**Notes on net spin moments per atom of crystals of four elements**

The table below lists the net spin moments per atom of 7 crystals of four elements, which I calculated with vdW-DF in SIESTA. Structure relaxation was done earlier, with PBEsol. The mean atomic mass column comes straight from the formula, not from the calculations.

| crystal | structure | net moment per atom (μB) | mean atomic mass (u) |
|---|---|---|---|
| MgZnCu2O4 | Pm | 0.0 | 35.1 |
| TiSi2SnC2 | P3m1 | 0.0 | 41.1 |
| La3TiAl2O9 | P4/mmm | 0.1 | 44.2 |
| ZrHf2V2O10 | R3m | 0.1 | 47.3 |
| AlCoCuRu | P4mm | 0.3 | 62.6 |
| MnFeSeS | R3m | 1.2 | 55.5 |
| MnFe2Co4Ni5 | Pmmm | 1.4 | 58.0 |

I split the table: the 3 crystals that contain oxygen average 0.1 μB in net spin moment per atom, the remaining ones 0.7 μB. On the whole, the mean atomic mass is higher where the net spin moment per atom is larger. MnFeSeS and AlCoCuRu go against this. MnFeSeS has the larger net spin moment per atom of the two, 1.2 μB compared with 0.3 μB, but its mean atomic mass, 55.5 u, is lower than the 62.6 u of AlCoCuRu.